Calculated values of the band gap and maximum atomic spin moment for 6 crystals that contain fluorine are collected in the table. The calculations used PBEsol in FLEUR. The mean atomic mass follows from the chemical formula alone and did not need any calculation.

```
crystal    structure  band gap (eV)  mean atomic mass (u)  max. spin moment of an atom (μB)
TiF2        fluorite          0.200                    29                             1.573
CoF2          rutile          0.000                    32                             2.500
MgFeF4          Cmmm          0.000                    26                             3.565
Co2NF            R3m          0.000                    38                             1.824
Cs2NaCoF6      Fm-3m          0.000                    46                             3.082
EuF2        fluorite          0.000                    63                             6.805
```

At the top of the range of maximum atomic spin moment is EuF2 with 6.805 μB. At the bottom is TiF2 with 1.573 μB. A larger band gap mostly goes with a smaller maximum atomic spin moment in this table. Compared with measurement, band gaps from PBEsol are usually too small.